Below are the elastic constant C12 and maximum zone-centre phonon frequency without LO shift of 20 crystals of three elements. All values were calculated with PBEsol using VASP.

| crystal | C12 (GPa) | max. phonon at Γ, no LO shift (cm⁻¹) |
|---|---|---|
| MgAgP (half-Heusler) | 83.31 | 227.07 |
| SrHfSe3 (cubic perovskite) | 35.60 | 227.31 |
| BaMg2Sb2 (P-3m1) | 23.31 | 237.22 |
| TaWGe (P3m1) | 111.98 | 251.10 |
| Sr3SiO (Pm-3m) | 23.04 | 288.61 |
| Mg2AgPt (P4/mmm) | 91.54 | 293.15 |
| Ti2RuMo (P4/mmm) | 158.14 | 331.60 |
| MgZn4S5 (I-4) | 53.86 | 359.58 |
| AlGa2As3 (P3m1) | 42.88 | 363.76 |
| AlFeMo (I4mm) | 126.43 | 366.33 |
| TiAlCo2 (P4/mmm) | 103.12 | 402.60 |
| Li2AgAu (Heusler) | 59.20 | 402.93 |
| KBrF4 (I4/mcm) | 18.38 | 511.13 |
| BPSe4 (I-4) | -0.40 | 603.62 |
| HfTiN2 (P-6m2) | 157.17 | 691.38 |
| RbTlH2 (P4/mmm) | 6.55 | 705.42 |
| Ta5NbN6 (P-62m) | 229.14 | 711.44 |
| Na3LiO2 (R-3m) | 24.11 | 777.56 |
| MgGeN2 (R3m) | 94.61 | 820.16 |
| BaPbH6 (R-3m) | 16.55 | 1373.25 |

We see no clear relation between the elastic constant C12 and the maximum zone-centre phonon frequency without LO shift in this table. At the top end of the maximum zone-centre phonon frequency without LO shift column is BaPbH6 (1373.25 cm⁻¹), and at the bottom end is MgAgP (227.07 cm⁻¹).